# Volume per atom and density for crystals of three elements

CP2K 2026.2 calculations with LDA give the volume per atom and density listed here for 10 crystals of three elements. The mean atomic mass follows directly from the composition and was not calculated.

| crystal | volume per atom (Å³) | mean atomic mass (u) | density (g/cm³) |
|---|---|---|---|
| Mg3ZnO4 (P3m1) | 11.713 | 25 | 3.585 |
| Si10GeC (Cm) | 17.821 | 30 | 2.838 |
| Sc2AlP3 (P-6m2) | 17.378 | 35 | 3.341 |
| Ga2InN3 (P-3m1) | 10.319 | 49 | 7.947 |
| AlNi6Si (P4/mmm) | 10.281 | 51 | 8.221 |
| Ge4TeS3 (R-3m) | 20.158 | 64 | 5.296 |
| YCo2Ge2 (I4/mmm) | 14.767 | 70 | 7.917 |
| YCI (C2/m) | 23.114 | 76 | 5.456 |
| MnFeTe2 (P-4m2) | 20.820 | 91 | 7.298 |
| Ag2SnTe3 (Cmc2_1) | 31.855 | 120 | 6.231 |

Ag2SnTe3 has the largest volume per atom in the table, 31.855 Å³, and AlNi6Si the smallest, 10.281 Å³. The mean atomic mass and the volume per atom tend to rise together: a higher mean atomic mass mostly comes with a larger volume per atom.

An exception: AlNi6Si has a higher mean atomic mass than Si10GeC (51 u against 30 u), while its volume per atom is smaller (10.281 Å³ against 17.821 Å³). Among the 3 crystals that contain tellurium, the mean volume per atom is 24.278 Å³. Among the others it is 15.056 Å³.